Band gap and effective electron mass of crystals that contain hydrogen

With VASP, the band gap and effective electron mass were computed at the LDA level for 6 crystals that contain hydrogen, which are collected in the following table. These calculations were performed on structures that had already been relaxed at the r2SCAN level. The mean atomic mass is not a calculated result but follows directly from the chemical formula.

\begin{tabular}{lrrr}
\hline
crystal & band gap (eV) & mean atomic mass (u) & electron mass (mₑ) \\
\hline
ScGe3H3O6 (R3m) & 1.845 & 27.8 & 0.84 \\
Rb3SiH7 (P4/mbm) & 2.479 & 26.5 & 0.70 \\
ScGe3H3S6 (R3m) & 1.134 & 35.2 & 0.65 \\
K2Na2H4SeS3 (Cm) & 2.564 & 25.3 & 0.33 \\
TaNbH2O6 (R-3) & 1.993 & 37.2 & 0.52 \\
PbH2 (P4\_12\_12) & 1.275 & 69.7 & 0.42 \\
\hline
\end{tabular}

Among the listed crystals, the band gap of K2Na2H4SeS3 is largest and that of ScGe3H3S6 is smallest, with 2.564 eV and 1.134 eV respectively. Crystals with a higher mean atomic mass tend to have a smaller band gap. Against this tendency, the band gap of TaNbH2O6 (1.993 eV) is larger than that of ScGe3H3O6 (1.845 eV), even though the mean atomic mass of TaNbH2O6 (37.2 u) is higher than that of ScGe3H3O6 (27.8 u).